Band gap, volume per atom, bulk modulus and Poisson's ratio of crystals of two elements

Calculated values of the band gap, volume per atom, bulk modulus and Poisson's ratio follow for 6 crystals of two elements. The method is rVV10, and the program is Quantum ESPRESSO.

```
crystal  structure  band gap (eV)  volume per atom (Å³)  bulk modulus (GPa)  Poisson's ratio
BN             R3m           4.09                 9.052                 137            0.220
LaIn     CsCl type           0.00                31.229                  51            0.321
AlRh     CsCl type           0.00                13.814                 187            0.297
BN       rock salt           0.99                 5.541                 354            0.188
BP           P-6m2           0.71                16.663                  68            0.235
InN      rock salt           0.00                13.388                 151            0.247
```

The band gap tends to fall as the Poisson's ratio rises. An exception: BN (R3m), with a higher Poisson's ratio than BN (rock salt) (0.220 against 0.188), has a band gap of 4.09 eV, which is larger than the 0.99 eV of BN (rock salt).